The table below lists the mean nearest-neighbour distance and surface energy of 6 films with (100) faces, as I calculated them with PET-MAD-S 1.6 in UPET 0.3.1.

| crystal | crystal structure | film | mean nearest-neighbour distance (Å) | surface energy (J/m²) |
|---|---|---|---|---|
| GaIn2N3(100) | I-4m2 | 5.2 Å | 2.004 | 1.6 |
| SiO2(100) | Pna2_1 | 12.7 Å | 1.583 | 2.2 |
| PdPt4(100) | C2/m | 4.0 Å | 2.686 | 2.0 |
| SnSiO4(100) | P-42_1m | 9.1 Å | 1.749 | 1.1 |
| NaFeAs(100) | P4/nmm | 7.7 Å | 2.485 | 1.2 |
| ZrHf4C5(100) | C2/m | 14.1 Å | 2.222 | 4.0 |

In these data the surface energy shows no clear dependence on the mean nearest-neighbour distance. In this table the highest surface energy belongs to ZrHf4C5(100), with 4.0 J/m², and the lowest surface energy to SnSiO4(100), with 1.1 J/m².